Overview of density, longitudinal speed of sound and transverse speed of sound for crystals of the Cu3Au type

This page gives calculated density, longitudinal speed of sound and transverse speed of sound for 16 crystals of the Cu3Au type. The calculations were done in VASP at the r2SCAN+rVV10 level.

```
crystal,density (g/cm³),longitudinal speed of sound (km/s),transverse speed of sound (km/s)
NbRu3,11.38,6.51,3.50
Ag3Hg,12.07,3.38,1.48
ZrNi3,8.71,5.67,2.79
HfIr3,20.58,5.14,2.91
TiNi3,8.20,6.67,3.66
Ni3Ge,9.44,6.15,3.27
Ru3Mo,11.85,6.88,3.85
MnPt3,17.89,4.57,2.38
ZrIn3,8.16,3.73,1.63
Al3Ir,8.02,5.86,3.08
NbIr3,18.66,5.86,3.45
TaRu3,13.87,5.97,3.18
ZrCd3,8.53,4.02,2.03
ScGa3,6.31,4.83,2.69
ScPt3,16.70,4.69,2.51
ScIn3,7.21,3.80,1.95
```

Of all crystals in the table, HfIr3 has the highest density (20.58 g/cm³) and ScGa3 the lowest density (6.31 g/cm³). There is no clear pattern linking the transverse speed of sound to the density in this table. Ag3Hg and Ru3Mo are a good example that a similar density does not mean a similar transverse speed of sound: 12.07 g/cm³ and 11.85 g/cm³, but 1.48 km/s and 3.85 km/s.